## Volume per atom and density for crystals that contain niobium

We calculated volume per atom and density for 12 crystals that contain niobium. The method was PBE. The program was VASP 6.6.1. The results are listed below.

| crystal | structure | volume per atom (Å³) | density (g/cm³) |
|---|---|---|---|
| Ti2NbCN2 | P3m1 | 10.194 | 6.21 |
| Ta2Nb2C3N | Cmm2 | 11.436 | 10.85 |
| YNbO4 | P-4m2 | 11.717 | 5.81 |
| TaNbCN | P-6 | 11.918 | 10.44 |
| SrLiNb2O6 | Cmmm | 12.657 | 4.94 |
| Ba2NbAlO6 | Fm-3m | 13.041 | 6.25 |
| Nb2N | P-31m | 13.535 | 8.17 |
| Nb3Co2NiRu6 | Pmm2 | 13.896 | 10.57 |
| NbW2Mo | Imm2 | 16.467 | 14.03 |
| HfTa2NbSi4 | Pmm2 | 16.473 | 9.40 |
| Zr3NbSi4 | Pmmm | 17.592 | 5.65 |
| Sc2TaNbSe6 | R3 | 22.585 | 6.16 |

- The volume per atom ranges from 10.194 Å³ for Ti2NbCN2 to 22.585 Å³ for Sc2TaNbSe6.
- The density does not follow the volume per atom in any clear way here.
- The relation used here is simple. Density equals mean atomic mass over volume per atom. For u and Å³, the conversion factor to g/cm³ is 1.6605.
- The mean volume per atom is 11.183 Å³ for the 3 crystals that contain carbon. For the remaining crystals it is 15.329 Å³.
- NbW2Mo and HfTa2NbSi4 are close in volume per atom (16.467 Å³ and 16.473 Å³). They are far apart in density (14.03 g/cm³ and 9.40 g/cm³).